**Calculated density and band gap for crystals of space group P-42m**

Below are density and band gap for 12 crystals of space group P-42m. All numbers come from r2SCAN calculations run in VASP.

| crystal | density (g/cm³) | band gap (eV) |
|---|---|---|
| Si5SnC2 | 3.806 | 0.000 |
| Mg3Sb2As2P2 | 3.645 | 0.000 |
| AlIn7N8 | 6.575 | 0.320 |
| Al4Bi2SbAs | 5.186 | 0.763 |
| Al4SbAs2P | 3.584 | 0.952 |
| ZrHf3S8 | 6.007 | 1.202 |
| CaZnCd2O4 | 5.305 | 1.209 |
| AlIn7P8 | 4.481 | 1.347 |
| GaInB2N4 | 5.882 | 2.286 |
| Mg4Te2SeS | 3.353 | 2.301 |
| Na2HgI4 | 4.101 | 2.314 |
| ZrTi3O8 | 4.925 | 2.839 |

The density ranges from 3.353 g/cm³ for Mg4Te2SeS to 6.575 g/cm³ for AlIn7N8. Plotted against each other, band gap and density show no clear pattern for these crystals.

The 3 crystals that contain indium have a mean density of 5.646 g/cm³. The others average 4.435 g/cm³. Compare GaInB2N4 and Mg4Te2SeS. Their band gaps almost match (2.286 eV, 2.301 eV), while their densities differ clearly (5.882 g/cm³, 3.353 g/cm³).